**Calculation of Fermi velocity and density of states near the Fermi level for crystals that contain tungsten**

Calculations were carried out with Elk at the PBEsol level for 8 crystals that contain tungsten. The Fermi velocity and density of states near the Fermi level obtained are listed below. The geometries used were obtained from a preceding relaxation with PBE. The mean atomic mass is not a result of the calculations but follows directly from the chemical formula.

```
crystal       mean atomic mass (u)  mean Fermi velocity (×10⁵ m/s)  DOS within 0.2 eV of the Fermi level (states/eV per atom)
TaWC2 (R-3m)                  97.2                            7.34                                                      0.381
NbW3 (P2/m)                  161.1                            7.64                                                      0.381
W3Mo (P2/m)                  161.9                            7.26                                                      0.489
WN (WC type)                  98.9                            7.01                                                      0.517
WMo (Cmmm)                   139.9                            7.58                                                      0.540
NbW (Cmmm)                   138.4                            7.20                                                      0.654
AgW3 (P2/m)                  164.8                            3.69                                                      0.655
TiW3 (P2/m)                  149.8                            3.96                                                      0.917
```

Where the density of states near the Fermi level is higher, the Fermi velocity is mostly lower. Not every pair fits. For WMo the density of states near the Fermi level is 0.540 states/eV per atom and the Fermi velocity is 7.58 ×10⁵ m/s. For W3Mo they are 0.489 states/eV per atom and 7.26 ×10⁵ m/s. The Fermi velocity of WMo is higher, although its density of states near the Fermi level is higher. The density of states near the Fermi level of NbW, 0.654 states/eV per atom, is close to that of AgW3, 0.655 states/eV per atom. The Fermi velocity, however, is 7.20 ×10⁵ m/s for NbW and 3.69 ×10⁵ m/s for AgW3.